Given below: band gap, lattice parameter c and volume per atom of 6 crystals of space group P-42m. All values were calculated with SCAN, using GPAW. The calculations say nothing about whether every one of these crystals can be made. Some have only been described on paper.

| crystal | band gap (eV) | c (Å) | volume per atom (Å³) |
|---|---|---|---|
| Si6SnPb | 0.00 | 5.788 | 23.6 |
| Zn4TeSeS2 | 1.60 | 5.612 | 22.2 |
| Si6GeSn | 0.35 | 5.603 | 21.9 |
| Zn4Te2SeS | 1.39 | 5.773 | 24.3 |
| AlGa2BP4 | 1.35 | 5.215 | 18.0 |
| Li2NbAgS4 | 2.35 | 5.882 | 27.4 |

Lattice parameter c: maximum 5.882 Å (Li2NbAgS4), minimum 5.215 Å (AlGa2BP4). The lattice parameter c tends to be larger where the volume per atom is larger. Counterexample: Zn4Te2SeS and Si6SnPb. Volume per atom: 24.3 Å³ and 23.6 Å³. Lattice parameter c: 5.773 Å and 5.788 Å. So Zn4Te2SeS has the larger volume per atom and yet the smaller lattice parameter c. Mean lattice parameter c: 5.756 Å for the 3 crystals that contain sulfur, 5.535 Å for the rest.